Calculated maximum atomic spin moment and gap between filled and empty levels of point defects in crystals that contain nitrogen

The table below lists the maximum atomic spin moment and gap between filled and empty levels of 11 point defects in crystals that contain nitrogen, as calculated with r2SCAN in VASP. Structural relaxation was carried out earlier with PBEsol, and the relaxed structures served as input for these calculations.

| crystal | crystal structure | defect | max. spin moment of an atom (μB) | gap between filled and empty levels (eV) |
|---|---|---|---|---|
| Al5BN6 | R3 | B interstitial, cell of 49 atoms | 0.268 | 1.7 |
| GaInN2 | P3m1 | In vacancy (site 1 of 3), cell of 35 atoms | 0.519 | 0.2 |
| GaAl3N4 | P-43m | Ga vacancy, cell of 31 atoms | 0.465 | 0.9 |
| GaAlN2 | Cm | Ga vacancy (site 1 of 3), cell of 23 atoms | 0.549 | 0.1 |
| Si3N4 | P6_3/m | C-doped, cell of 28 atoms | 0.391 | 1.2 |
| AlBN2 | P3m1 | B vacancy (site 2 of 2), −2% biaxial strain in the (0001) plane, cell of 31 atoms | 0.322 | 0.0 |
| NiCN2 | Cmcm | C-on-Ni antisite, cell of 32 atoms | 1.495 | 0.3 |
| AlGaInN3 | P3m1 | Ge-doped, cell of 36 atoms | 0.257 | 0.0 |
| MgSiN2 | I-42d | 12.5% Al | 0.083 | 0.0 |
| Ga3InN4 | P3m1 | Fe-doped, cell of 32 atoms | 3.896 | 0.8 |
| Ga2InN3 | P3m1 | Mn-doped, cell of 36 atoms | 3.624 | 0.0 |

Among all entries, Fe-doped Ga3InN4 shows the largest maximum atomic spin moment and MgSiN2 with 12.5% Al the smallest maximum atomic spin moment, with values of 3.896 μB and 0.083 μB respectively. In this table, maximum atomic spin moment and gap between filled and empty levels show no clear relation to each other. The 4 crystals that contain indium have a mean maximum atomic spin moment of 2.074 μB, while the remaining crystals average 0.510 μB.